# Calculated mean nearest-neighbour distance, density and formation energy of crystals that contain thorium

Here we compare 8 crystals that contain thorium by their mean nearest-neighbour distance, density and formation energy. The values are not measured but calculated, with MACE-MPA-0 in MACE.

<table>
<tr><th>crystal</th><th>structure</th><th>mean nearest-neighbour distance (Å)</th><th>density (g/cm³)</th><th>formation energy (eV/atom)</th></tr>
<tr><td>ThRh2</td><td>P6_3/mmc</td><td>2.816</td><td>12.551</td><td>−0.81</td></tr>
<tr><td>ThZn2</td><td>P6/mmm</td><td>2.822</td><td>9.417</td><td>−0.28</td></tr>
<tr><td>ThSb</td><td>rock salt</td><td>3.187</td><td>9.074</td><td>−0.91</td></tr>
<tr><td>ThSb2</td><td>P4/nmm</td><td>3.184</td><td>8.848</td><td>−0.78</td></tr>
<tr><td>ThAs2</td><td>P4/nmm</td><td>2.952</td><td>8.748</td><td>−1.04</td></tr>
<tr><td>Th2Zn17</td><td>R-3m</td><td>2.655</td><td>8.309</td><td>−0.22</td></tr>
<tr><td>ThSi</td><td>NiAs type</td><td>3.045</td><td>7.749</td><td>−0.32</td></tr>
<tr><td>ThP2C</td><td>R-3m</td><td>1.989</td><td>7.608</td><td>−0.17</td></tr>
</table>

Of all the crystals listed, ThSb has the largest mean nearest-neighbour distance (3.187 Å) and ThP2C the smallest (1.989 Å). As a rule, though not always, the crystals whose formation energy is higher are those whose mean nearest-neighbour distance is smaller. The tendency has exceptions. One is ThSb2, which has a higher formation energy than ThAs2 (−0.78 eV/atom against −1.04 eV/atom) but a mean nearest-neighbour distance of 3.184 Å, larger than the 2.952 Å of ThAs2. The comparison of ThSi with ThRh2 provides a further case. For ThSi the formation energy is −0.32 eV/atom, which is higher than the −0.81 eV/atom found for ThRh2, and yet the mean nearest-neighbour distance of ThSi, at 3.045 Å, is larger than that of ThRh2, at 2.816 Å.